The following values of the density and mean nearest-neighbour distance refer to 9 crystals of three elements and were obtained from PBE calculations performed with CP2K 2026.2.

```
crystal          structure  density (g/cm³)  mean nearest-neighbour distance (Å)
Hf6CoBi2             P-62m           13.140                                 2.84
Hf3SiO8               P2/m            8.423                                 1.95
NbVN2                 Pmma            7.244                                 2.14
LaAgO3    cubic perovskite            7.048                                 2.23
ZrHfS4                Pmmn            5.363                                 2.54
Ti2AlCu             P4/mmm            5.044                                 2.74
Zn5CdS6               P3m1            4.123                                 2.37
Mg2SO               P4/mmm            2.787                                 2.41
NaLiS         half-Heusler            1.685                                 2.71
```

The mean nearest-neighbour distance does not appear to follow the density in any systematic way for the crystals listed here.